This section looks at 10 point defects in crystals that contain phosphorus. For each of them, the maximum gap near the Fermi level, outward shift of the neighbours and defect formation energy were calculated with PBE, using the unnamed plane-wave code.

```
crystal	crystal structure	defect	max. gap near the Fermi level (eV)	mean outward shift of neighbours (Å)	defect formation energy (eV)
Al4SbAs2P	P-42m	As-on-Sb antisite, cell of 64 atoms	0.7	-0.138	-0.90
GaAlP2	P-4m2	Al-on-Ga antisite, cell of 32 atoms	1.7	-0.005	-0.41
SiGe5AsP5	–	As-on-P antisite (site 3 of 5), sheet, cell of 36 atoms	1.5	0.022	-0.02
K4Na2Al2As3P	Cm	As-on-Al antisite, cell of 24 atoms	0.7	0.123	1.74
GaInP2	Pmn2_1	P vacancy (next to 1 Ga and 3 In), −2.25% biaxial strain in the (001) plane, cell of 31 atoms	0.4	-0.230	2.11
AlGa3P4	P-4m2	P-on-Ga antisite (site 2 of 2), cell of 32 atoms	0.4	0.010	2.60
Al3InSb2P2	Cm	P vacancy (next to 2 Al and 2 In), cell of 31 atoms	0.2	-0.153	2.60
Al2In2As3P	Fmm2	As vacancy (site 2 of 2), cell of 39 atoms	0.7	-0.215	2.98
Al2GaP3	Cm	Al vacancy (site 4 of 4), cell of 23 atoms	1.3	0.296	3.89
Al2In2AsP3	Amm2	Al vacancy (next to 2 As and 2 P), cell of 31 atoms	1.0	-0.173	4.18
```

Among these crystals, the defect formation energy is highest for the Al vacancy in Al2In2AsP3 (4.18 eV) and lowest for the As-on-Sb antisite in Al4SbAs2P (-0.90 eV). In this table, there is no clear relation between the maximum gap near the Fermi level and the defect formation energy. For the crystals that contain indium, 4 in total, the mean defect formation energy is 2.97 eV. For the rest it is 1.15 eV.

Here the defects carry no charge, and the energies assume that atoms are exchanged with the pure elements.